**Crystals that contain silicon, calculated refractive indices at 589 nm with excitons**

For 14 crystals that contain silicon we calculated the refractive indices at 589 nm with excitons with G0W0+BSE in VASP 6.6.1. The values are set out in the following table. The crystal structures were relaxed beforehand with r2SCAN. Unlike the other columns, the mean atomic mass is fixed by the formula and not calculated.

| crystal | structure | mean atomic mass (u) | refractive index at 589 nm, with excitons |
|---|---|---|---|
| ZnSiO3 | R-3 | 28.29 | 1.86 |
| SiGeO4 | I4_1md | 27.45 | 1.86 |
| HfSiO4 | F-43m | 45.10 | 1.58 |
| GeSiC2 | P3m1 | 31.18 | 2.87 |
| SiS2 | I-42d | 30.74 | 2.32 |
| ZnGa2SiN4 | I-42m | 36.12 | 2.24 |
| Si3SnO8 | Cmmm | 27.58 | 1.80 |
| Si3GeO8 | Pmmm | 23.74 | 1.78 |
| Si3GeO8 | Cmmm | 23.74 | 1.77 |
| ZrSiO4 | I4_1/amd | 30.55 | 1.99 |
| SiC | wurtzite | 20.05 | 2.75 |
| TiSi3O8 | Cmmm | 21.68 | 1.99 |
| Zr2SiGeO8 | I-4m2 | 34.26 | 2.02 |
| SiSe2 | I-42d | 62.01 | 2.56 |

Comparing mean atomic mass with refractive index at 589 nm with excitons across the table shows no obvious pattern. GeSiC2 shows the highest refractive index at 589 nm with excitons in the table, at 2.87, whilst HfSiO4 shows the lowest, at 1.58.